## Calculated elastic constant C12, density and elastic constant C11 of crystals that contain lithium

Calculations with LDA in the unnamed plane-wave code provided the elastic constant C12, density and elastic constant C11 for the 10 crystals that contain lithium in the following table.

\begin{tabular}{lrrrr}
\hline
crystal & structure & C12 (GPa) & density (g/cm³) & C11 (GPa) \\
\hline
Li2BrCl & R-3m & 21 & 3.15 & 69.24 \\
Li3PSe4 & I-42m & 27 & 3.56 & 44.16 \\
LiNO3 & R-3c & 37 & 2.63 & 131.41 \\
Li8GeO6 & P6\_3cm & 53 & 2.82 & 160.32 \\
NaLiTaNbO6 & R3 & 57 & 6.07 & 224.02 \\
LiAg & P4/mmm & 58 & 6.73 & 59.90 \\
Na2Li2TaNb3O12 & R3 & 60 & 5.40 & 217.27 \\
Li8SnO6 & P6\_3cm & 64 & 3.20 & 137.92 \\
LiNiCu2 & P4/mmm & 106 & 7.60 & 182.64 \\
LiPd7 & Fm-3m & 172 & 11.30 & 250.79 \\
\hline
\end{tabular}

In general, a higher density goes with a higher elastic constant C12 in this table, though not in every case. Compared with Li8SnO6, NaLiTaNbO6 has the higher density (6.07 g/cm³ against 3.20 g/cm³), but its elastic constant C12, 57 GPa, is lower than the 64 GPa of Li8SnO6.